The data set covers 9 single layers. For each of them the table gives the band gap and electron affinity, calculated with PBE in SIESTA 5.4.2. Before these calculations, the crystal structures were relaxed with PBEsol.

| crystal | band gap (eV) | electron affinity (eV) |
|---|---|---|
| InClO | 2.85 | 4.580 |
| Ga3In3Se4S2 | 1.97 | 3.933 |
| GeP | 1.75 | 3.837 |
| TaNbSe2S2I4 | 1.41 | 3.607 |
| ZrHf2SeS5 | 0.98 | 5.102 |
| Zr2Hf4Se11S | 0.50 | 5.044 |
| ZrHf2Se6 | 0.47 | 5.003 |
| ZrSe2 | 0.45 | 5.157 |
| Hf2TiSe6 | 0.00 | 5.191 |

In this table InClO reaches the largest band gap, 2.85 eV, while Hf2TiSe6 has the smallest band gap, 0.00 eV. Most crystals with a larger band gap come out with a smaller electron affinity.

Against this tendency, the electron affinity of InClO (4.580 eV) is larger than that of TaNbSe2S2I4 (3.607 eV), although InClO has a larger band gap (2.85 eV against 1.41 eV). Averaged over the 4 crystals that contain hafnium, the band gap is 0.49 eV. For the rest it is 1.69 eV.